### Crystals of two elements and their volume per atom and density

Calculations with RPBE+D3, run in VASP, provide the volume per atom and density of the 9 crystals of two elements listed below. Mean atomic masses are fixed by the chemical formula and therefore require no calculation.

```
crystal               volume per atom (Å³)  mean atomic mass (u)  density (g/cm³)
TlBi2 (P6/mmm)                        33.1                207.45            10.39
In2Au (antifluorite)                  25.0                142.20             9.43
GaF (zinc blende)                     25.0                 44.36             2.94
ZnS (wurtzite)                        19.6                 48.72             4.12
GaF (P4/mmm)                          19.1                 44.36             3.87
MnPt (P4/mmm)                         15.2                125.01            13.68
MgO2 (Pa-3)                            9.8                 18.77             3.17
Al2O3 (R-3)                            9.1                 20.39             3.72
LiH (CsCl type)                        7.4                  3.97             0.90
```

The extremes of the volume per atom in this set are TlBi2, at 33.1 Å³, and LiH, at 7.4 Å³, the former being the largest and the latter the smallest. A higher mean atomic mass is usually accompanied by a larger volume per atom in this table. Not every crystal fits. MnPt has a higher mean atomic mass than GaF (zinc blende) (125.01 u against 44.36 u), but a smaller volume per atom (15.2 Å³ against 25.0 Å³).